Crystals that contain tantalum and their density of states near the Fermi level and volume per atom

This table collects calculated density of states near the Fermi level and volume per atom for 8 crystals that contain tantalum, obtained with rev-vdW-DF2 as implemented in VASP.

```json
[
  {"crystal": "HfTaSnTe6", "structure": "P3m1", "DOS within 0.2 eV of the Fermi level (states/eV per atom)": 0.60, "volume per atom (Å³)": 29.7},
  {"crystal": "ZrTaTe4", "structure": "P-3m1", "DOS within 0.2 eV of the Fermi level (states/eV per atom)": 0.56, "volume per atom (Å³)": 28.1},
  {"crystal": "TaSnSe4", "structure": "P2/m", "DOS within 0.2 eV of the Fermi level (states/eV per atom)": 0.44, "volume per atom (Å³)": 25.0},
  {"crystal": "ZrTaSnSe6", "structure": "P3m1", "DOS within 0.2 eV of the Fermi level (states/eV per atom)": 0.31, "volume per atom (Å³)": 24.4},
  {"crystal": "HfTaSnSe6", "structure": "P3m1", "DOS within 0.2 eV of the Fermi level (states/eV per atom)": 0.29, "volume per atom (Å³)": 24.3},
  {"crystal": "HfTaSnS6", "structure": "P3m1", "DOS within 0.2 eV of the Fermi level (states/eV per atom)": 0.27, "volume per atom (Å³)": 21.3},
  {"crystal": "TaNbSe2S2", "structure": "P3m1", "DOS within 0.2 eV of the Fermi level (states/eV per atom)": 0.85, "volume per atom (Å³)": 20.8},
  {"crystal": "TaO2", "structure": "CdI2 type", "DOS within 0.2 eV of the Fermi level (states/eV per atom)": 0.70, "volume per atom (Å³)": 12.6}
]
```

No clear connection between density of states near the Fermi level and volume per atom appears in these data.